Each row gives one of 6 crystals that contain titanium, with the longitudinal speed of sound and density calculated with PET-OMat-S in UPET.

| crystal | structure | longitudinal speed of sound (km/s) | density (g/cm³) |
|---|---|---|---|
| Y3TiN4 | Cmmm | 7.655 | 5.8 |
| HfTiCN | P4/mmm | 7.098 | 9.4 |
| ZrHfTiN3 | I4mm | 7.003 | 8.8 |
| Ti3Mn3InP | Amm2 | 5.527 | 6.7 |
| Hf5Ti3C4 | P3m1 | 4.790 | 10.0 |
| TiW4 | C2/m | 4.790 | 16.2 |

Of the crystals listed, TiW4 has the highest density, at 16.2 g/cm³, and Y3TiN4 the lowest, at 5.8 g/cm³. As a rule, the density is lower where the longitudinal speed of sound is higher, with some exceptions. HfTiCN runs against this: its longitudinal speed of sound is higher than that of Ti3Mn3InP (7.098 km/s against 5.527 km/s), yet its density is higher (9.4 g/cm³ against 6.7 g/cm³).